# Computed lattice parameter b and formation energy of crystals of space group Cm that contain arsenic

Listed are 14 crystals of space group Cm that contain arsenic with their lattice parameter b and formation energy, all calculated with PBEsol+D3(BJ) as implemented in SIESTA.

| crystal | b (Å) | formation energy (eV/atom) |
|---|---|---|
| Al3In2Sb2As3 | 4.2541 | -0.1553 |
| Bi4AsTe3SeBr | 4.2561 | -0.2723 |
| Bi4AsTeSe3Br | 4.1750 | -0.3247 |
| GaIn4Sb2As3 | 4.3592 | -0.0985 |
| Al5Sb2As3 | 4.1453 | -0.2246 |
| AlGa6Sb2As5 | 4.0906 | -0.2147 |
| AlGa6As5P2 | 3.9541 | -0.3167 |
| AlGa6As5N2 | 3.7865 | -0.2996 |
| Bi4AsTe2Se2Br | 4.2102 | -0.3016 |
| AlIn4Sb2As3 | 4.3574 | -0.1050 |
| In7As3P4 | 4.2023 | -0.1316 |
| In5Sb2As3 | 4.4194 | -0.0797 |
| Al4InSb2As3 | 4.1977 | -0.1875 |
| GaIn4Sb3As2 | 4.4174 | -0.0648 |

The lattice parameter b tends to follow the formation energy: a higher formation energy usually comes with a larger lattice parameter b. Compare AlGa6Sb2As5 with Bi4AsTe2Se2Br: the formation energy is -0.2147 eV/atom against -0.3016 eV/atom, while the lattice parameter b is 4.0906 Å against 4.2102 Å, so the lattice parameter b of AlGa6Sb2As5 is smaller despite its higher formation energy. Among these crystals, the largest lattice parameter b belongs to In5Sb2As3 and the smallest lattice parameter b to AlGa6As5N2.